In this table, 12 crystals that contain zirconium appear with their elastic constant C33 and phonon-limited resistivity at 300 K. None of the numbers were measured. All were calculated with PBEsol in the unnamed code.

| crystal | structure | C33 (GPa) | resistivity from phonons at 300 K (μΩ cm) |
|---|---|---|---|
| Li5Zr2 | R-3m | 51.1 | 78 |
| MgZr2Ti | P4/mmm | 95.2 | 41 |
| ZrInNi2 | P6_3/mmc | 233.9 | 19 |
| Zr2TaSi2 | P4/mbm | 241.9 | 14 |
| ZrHf3Al2C2 | P3m1 | 259.4 | 16 |
| ZrTaAlC | P6_3mc | 276.6 | 17 |
| ScZrN2 | R-3m | 446.8 | 11 |
| ZrVC2 | P-6m2 | 551.9 | 22 |
| Zr2HfCN2 | I4/mmm | 564.8 | 12 |
| Zr2HfN3 | I4/mmm | 600.3 | 13 |
| ZrTiN2 | P4/mmm | 601.1 | 20 |
| Zr2W3N5 | P-6m2 | 640.6 | 53 |

As far as this table goes, phonon-limited resistivity at 300 K does not follow elastic constant C33 in any clear way. At the top end of the phonon-limited resistivity at 300 K range stands Li5Zr2 with 78 μΩ cm. The bottom end is ScZrN2 with 11 μΩ cm.